## Maximum atomic spin moments for a set of crystals of four elements

For 13 crystals of four elements, the maximum atomic spin moments given here were calculated with PBEsol, using SIESTA. Structural relaxation had been done earlier, with LDA. The column for mean atomic mass needs no calculation, since it follows from the chemical formula.

```
crystal     structure  mean atomic mass (u)  max. spin moment of an atom (μB)
MnCoNi3Pt3      P-4m2                   109                               3.0
FeNi4PdPt2       Pmmm                    98                               2.9
CaMn2BiSb        P3m1                    96                               3.8
MnFeNi4Pt2       Pmmm                    92                               3.4
LaMnCoGe          R3m                    81                               2.2
MnPdSeO            Cm                    64                               3.0
Hf2WMoO8         Cmmm                    64                               1.9
HfTiMoO6         P3m1                    46                               1.6
TiMnIn2O6       P-6m2                    43                               3.3
ZnCdNi4O8       F-43m                    39                               0.7
CaCdNi4O8       F-43m                    37                               0.7
MgCdNi4O8       F-43m                    36                               0.7
SrCaVO4          I4mm                    35                               0.7
```

Averaged over the 3 crystals that contain cadmium, the maximum atomic spin moment is 0.7 μB, compared with 2.6 μB for the rest. Where the maximum atomic spin moment is larger, the mean atomic mass is mostly higher as well. Not every pair follows the pattern. For TiMnIn2O6 and LaMnCoGe, the maximum atomic spin moments are 3.3 μB and 2.2 μB, so TiMnIn2O6 has the larger maximum atomic spin moment, yet the mean atomic masses are 43 u and 81 u, and the mean atomic mass of TiMnIn2O6 is the lower one.